## Calculated surface energy, mean nearest-neighbour distance and minimum direct gap of films that contain indium

For 13 films that contain indium, surface energy, mean nearest-neighbour distance and minimum direct gap were computed with CP2K at the LDA level and are collected below.

```
crystal,crystal structure,film,surface energy (J/m²),mean nearest-neighbour distance (Å),minimum direct gap (eV)
GaIn2N3(100),Cmc2_1,10.4 Å,1.73,1.992,0.57
InN(110),zinc blende,7.1 Å,1.61,2.094,0.68
Sc2InN3(010),Immm,6.8 Å,1.27,2.199,1.31
GaIn2P3(010),Imm2,6.1 Å,0.90,2.427,0.89
Al2In2BAs5(010),Cm,6.0 Å,0.79,2.318,0.48
AlIn2SbP2(010),Imm2,10.7 Å,0.76,2.501,0.60
GaInSeS(100),Pmn2_1,5.8 Å,0.72,2.360,0.60
AlInAs2(11-20),P3m1,8.3 Å,0.65,2.466,1.51
In2SbAs(110),I-42d,8.9 Å,0.57,2.655,0.78
Al3InBAs5(11-20),R3m,3.9 Å,0.56,2.281,1.58
In3SbAsP(100),Imm2,4.3 Å,0.52,2.558,0.97
InAgSe2(110),I-42d,4.3 Å,0.39,2.520,1.88
In2IBr(010),Amm2,7.0 Å,0.28,2.953,1.56
```

With 1.88 eV, the minimum direct gap of InAgSe2(110) is the largest in the set. At the other end, Al2In2BAs5(010) has 0.48 eV. Where the surface energy is higher, the minimum direct gap is usually smaller. For Sc2InN3(010) and GaInSeS(100), the trend is reversed: 1.27 J/m² against 0.72 J/m² in surface energy, but 1.31 eV against 0.60 eV in minimum direct gap, so the minimum direct gap of Sc2InN3(010) is larger. With a surface energy of 0.57 J/m², In2SbAs(110) is close to Al3InBAs5(11-20) (0.56 J/m²). Their minimum direct gaps, however, are 0.78 eV and 1.58 eV. On average, minimum direct gap is 0.69 eV for the 3 crystals that contain gallium and 1.14 eV for the rest.